This table collects calculated values of formation energy and volume per atom for 6 crystals of space group P-4m2. The calculations used PBE as implemented in Quantum ESPRESSO 7.5.

```
crystal,formation energy (eV/atom),volume per atom (Å³)
LuNbN2F2,-2.224,12.1
Zr2HF,-1.184,14.6
Hf3TiSe8,-0.954,23.4
Ga4BiP3,-0.238,23.5
In2AsP,-0.233,28.0
Na4Tl3Au,-0.171,26.0
```

The formation energy is highest for Na4Tl3Au (-0.171 eV/atom). It is lowest for LuNbN2F2 (-2.224 eV/atom). On the whole, the crystals with the larger volume per atom are also those with the higher formation energy. Compare In2AsP with Na4Tl3Au. The volume per atom is 28.0 Å³ for In2AsP and 26.0 Å³ for Na4Tl3Au. The formation energy, however, is -0.233 eV/atom for In2AsP and -0.171 eV/atom for Na4Tl3Au, so it is lower for In2AsP.